**Table of volume per atom and isotopically pure lattice thermal conductivity at 300 K for crystals of space group P4/mmm**

The table lists the volume per atom and isotopically pure lattice thermal conductivity at 300 K of 8 crystals of space group P4/mmm, calculated with PBEsol in VASP.

| crystal | volume per atom (Å³) | lattice thermal conductivity at 300 K, single isotopes (W/(m K)) |
|---|---|---|
| Na2BrCl | 23.961 | 2 |
| LuBi2BrO4 | 16.715 | 6 |
| Rb2PdCl4 | 31.652 | 1 |
| LuBi2IO4 | 17.728 | 5 |
| LuBi2ClO4 | 16.068 | 6 |
| K2PtCl4 | 28.522 | 1 |
| Mg3BN3 | 10.644 | 16 |
| CaHgF4 | 13.829 | 3 |

In most cases, the higher the isotopically pure lattice thermal conductivity at 300 K, the smaller the volume per atom. LuBi2BrO4 runs against this trend: its isotopically pure lattice thermal conductivity at 300 K is higher than that of CaHgF4 (6 W/(m K) against 3 W/(m K)), yet its volume per atom is larger (16.715 Å³ against 13.829 Å³).